Calculations with EAM in LAMMPS 22 Jul 2025 provide the surface energy and mean nearest-neighbour distance of the 16 films that contain nickel shown in the table below.

| crystal | crystal structure | film | surface energy (J/m²) | mean nearest-neighbour distance (Å) |
|---|---|---|---|---|
| Co2NiPt3(100) | C2/m | 13.1 Å | 2.322 | 2.57 |
| Fe5Ni2(100) | C2/m | 12.2 Å | 1.691 | 2.46 |
| Co2NiCu(100) | I4/mmm | 6.9 Å | 1.885 | 2.49 |
| Ni2Au(100) | C2/m | 19.6 Å | 1.115 | 2.56 |
| FeNi2Pd2Pt(100) | C2 | 8.7 Å | 1.752 | 2.55 |
| Al3Ni2(11-20) | P-3m1 | 4.0 Å | 1.595 | 2.46 |
| Fe5Ni4Pt(110) | Pmmm | 6.3 Å | 1.768 | 2.49 |
| CoNiCu2(110) | Pmmm | 4.1 Å | 1.667 | 2.47 |
| Ni2Pd(10-10) | CdI2 type | 11.4 Å | 1.656 | 2.49 |
| NiCu(110) | P4/mmm | 8.7 Å | 1.676 | 2.50 |
| CoNi2Cu2(110) | I4/mmm | 3.5 Å | 1.806 | 2.48 |
| Fe4Ni(010) | Fmmm | 6.0 Å | 1.611 | 2.44 |
| FeNi(110) | P4mm | 3.5 Å | 1.719 | 2.48 |
| Fe2NiPt(110) | Pmmm | 8.5 Å | 2.128 | 2.49 |
| Fe2Ni5(100) | C2/m | 15.0 Å | 1.991 | 2.43 |
| Co2NiPd(110) | Pmmm | 4.2 Å | 1.729 | 2.50 |

The mean nearest-neighbour distance and the surface energy show no discernible correlation here.